**Computed formation energy, net spin moment per atom and degree of spin polarisation near the Fermi level of crystals that contain manganese**

This entry collects formation energy, net spin moment per atom and degree of spin polarisation near the Fermi level of 9 crystals that contain manganese, each obtained with PBEsol in VASP 6.6.1.

\begin{tabular}{lrrrr}
\hline
crystal & structure & formation energy (eV/atom) & net moment per atom (μB) & degree of spin polarisation (\%) \\
\hline
TiMnSi2 & P2\_1 & -0.530 & 0.118 & 5.05 \\
Na2MnNiO4 & I-4m2 & -1.364 & 0.410 & 24.82 \\
MnMoB2 & I-4m2 & -0.550 & 0.422 & 24.13 \\
MnFe2PtB4 & Pm & -0.320 & 0.438 & 71.82 \\
MnCoNi2 & P3m1 & 0.012 & 0.448 & 12.81 \\
Mn3Co3Ni2N2 & Pmmm & -0.151 & 1.122 & 13.93 \\
MnCr3As4 & P2/m & -0.173 & 1.155 & 9.19 \\
MnFeNi3Pd3 & Pmm2 & -0.075 & 1.202 & 37.25 \\
Mn3Co3Sn2 & P-4m2 & 0.085 & 1.521 & 57.55 \\
\hline
\end{tabular}

The formation energy tends to follow the net spin moment per atom: a larger net spin moment per atom usually comes with a higher formation energy. MnCr3As4 and MnCoNi2 go against this tendency: MnCr3As4 has the larger net spin moment per atom (1.155 μB against 0.448 μB), yet its formation energy is lower (-0.173 eV/atom against 0.012 eV/atom). The mean formation energy is -0.018 eV/atom for the 3 crystals that contain cobalt and -0.502 eV/atom for all others. The formation energies span -1.364 eV/atom (Na2MnNiO4) to 0.085 eV/atom (Mn3Co3Sn2).

Whether all of these crystals can be made is beyond what such calculations show. A few exist only as computed structures.